The elastic constant C12, shear modulus and elastic constant C11 shown here for 12 crystals of space group R-3m were not measured but calculated, with rev-vdW-DF2 as implemented in VASP 6.6.1.

```
crystal   C12 (GPa)  shear modulus (GPa)  C11 (GPa)
SnPbI4         9.64                    7       25.9
SnPbCl4       17.56                    8       38.0
CoCl2         33.43                   11       64.0
La2GeI2       16.25                   13       57.9
MgCl2         18.59                   14       73.0
La2GeBr2      18.74                   14       66.1
NiBr2         24.65                   15       84.4
La2GeCl2      22.21                   16       77.6
NiCl2         29.32                   17       99.2
AlSiTe        24.91                   22       94.8
As4Se3        34.89                   29      114.3
C            189.45                  117     1060.0
```

The shear modulus and the elastic constant C11 tended to rise together: where the shear modulus was higher, the elastic constant C11 was usually higher as well. This did not hold for La2GeI2 and CoCl2. The shear modulus of La2GeI2, 13 GPa, exceeded that of CoCl2, 11 GPa, but the elastic constant C11 of La2GeI2 was lower, at 57.9 GPa against 64.0 GPa. Among these crystals, SnPbI4 had the lowest elastic constant C11 (25.9 GPa) and C the highest (1060.0 GPa).